## Calculated minimum direct gap and effective electron mass of crystals of space group R3m

The following table gives minimum direct gap and effective electron mass for each of 9 crystals of space group R3m, as calculated at the r2SCAN+rVV10 level in VASP 6.6.1. Structural relaxation had been done separately, with rev-vdW-DF2, prior to the calculations reported here.

| crystal | minimum direct gap (eV) | electron mass (mₑ) |
|---|---|---|
| Bi2SeO2 | 1.51 | 0.36 |
| YbGePI | 1.42 | 0.45 |
| Ge2Bi2Te4S | 0.97 | 0.23 |
| Ge4SnTe4S | 0.67 | 0.21 |
| Ge2Sb2Te4S | 0.53 | 0.23 |
| GeSe | 0.49 | 0.39 |
| SnBiSbTe4 | 0.40 | 0.15 |
| Ge3SnSe3S | 0.39 | 0.21 |
| GeSb2Te3Se | 0.38 | 0.13 |

Among these crystals, YbGePI has the largest effective electron mass (0.45 mₑ), while GeSb2Te3Se has the smallest (0.13 mₑ). When the crystals are compared pairwise, the one with the larger effective electron mass mostly has the larger minimum direct gap too. Not every pair follows the rule. For GeSe the effective electron mass is 0.39 mₑ and for Ge2Bi2Te4S it is 0.23 mₑ, yet the minimum direct gap of GeSe (0.49 eV) is smaller than that of Ge2Bi2Te4S (0.97 eV). If the table is split into the 5 crystals that contain tellurium and the remainder, the mean effective electron mass is 0.19 mₑ in the first group and 0.35 mₑ in the second.